Table 1 gives calculated values of effective hole mass and minimum direct gap for 6 crystals that contain tellurium. The calculations used PBE and were run in CP2K. The geometries used here come from an earlier relaxation with LDA. The mean atomic mass is not a calculated result. It follows directly from the chemical formula.

```
crystal,hole mass (mₑ),mean atomic mass (u),minimum direct gap (eV)
CdHg5Te6 (C2),0.9,156.7,0.5
Zn5CdTe6 (C222),0.2,100.4,0.6
Mg2CdHg2Te5 (I-4m2),0.2,120.0,0.7
Zn4CdTe5 (I-4m2),0.2,101.2,1.3
Zr2TeSO2 (P2_1),0.6,62.4,2.1
Cs4WTeO6 (P3),1.3,78.3,2.3
```

The data show a tendency for the mean atomic mass and the minimum direct gap to move in opposite directions. A crystal with a higher mean atomic mass mostly has a smaller minimum direct gap. The trend does not hold for Mg2CdHg2Te5 relative to Zn5CdTe6. The mean atomic mass is higher for Mg2CdHg2Te5 (120.0 u) than for Zn5CdTe6 (100.4 u). The minimum direct gap of Mg2CdHg2Te5 (0.7 eV) is nonetheless larger than that of Zn5CdTe6 (0.6 eV). The minimum direct gap ranges from 0.5 eV for CdHg5Te6 to 2.3 eV for Cs4WTeO6.